This memo reports defect formation energy and maximum shift of a host atom for 13 point defects in crystals that contain beryllium. All values come from PET-OMat-S calculations in UPET.

| crystal | crystal structure | defect | defect formation energy (eV) | max. shift of a host atom (Å) |
|---|---|---|---|---|
| TiBe3 | R-3m | Ti vacancy (16-fold site), cell of 35 atoms | 1.996 | 0.1 |
| TiVBe4 | F-43m | Be vacancy, cell of 23 atoms | 2.154 | 0.1 |
| BeF2 | P3_121 | Be vacancy, cell of 26 atoms | 11.820 | 0.6 |
| ZnBeTeSe | Pmm2 | Te interstitial, cell of 33 atoms | 2.549 | 1.5 |
| BeSiAs2 | I-42d | Si-on-Be antisite, cell of 32 atoms | 2.188 | 0.1 |
| BeCo2Si | Heusler | Co-on-Be antisite, cell of 32 atoms | 1.795 | 0.1 |
| BeAl2Ni3 | Cmmm | Be-on-Ni antisite (12-fold site), cell of 24 atoms | 1.081 | 0.1 |
| Zn2BeS3 | P3m1 | Be interstitial, cell of 25 atoms | 3.408 | 1.1 |
| Be3Ni | I4/mmm | H interstitial, cell of 37 atoms | 0.593 | 0.1 |
| YNbBe2Si2 | P-3m1 | Be vacancy, cell of 23 atoms | 0.905 | 0.1 |
| Be4TeSe3 | P-43m | Be interstitial, cell of 33 atoms | 3.837 | 1.1 |
| Zn5Be2Se3S4 | R3m | Zn interstitial, cell of 57 atoms | 3.108 | 0.2 |
| LiBeAs | P4/nmm | Li vacancy, cell of 47 atoms | 1.210 | 0.1 |

The defect formation energy ranges from 0.593 eV for the H interstitial in Be3Ni up to 11.820 eV for the Be vacancy in BeF2. The defect formation energy and the maximum shift of a host atom mostly increase together across the table. One exception is the Be vacancy in BeF2 compared with the Te interstitial in ZnBeTeSe. Its defect formation energy is higher (11.820 eV against 2.549 eV), while its maximum shift of a host atom is smaller (0.6 Å against 1.5 Å). The defects carry no charge. Their energies assume that atoms are exchanged with the pure elements.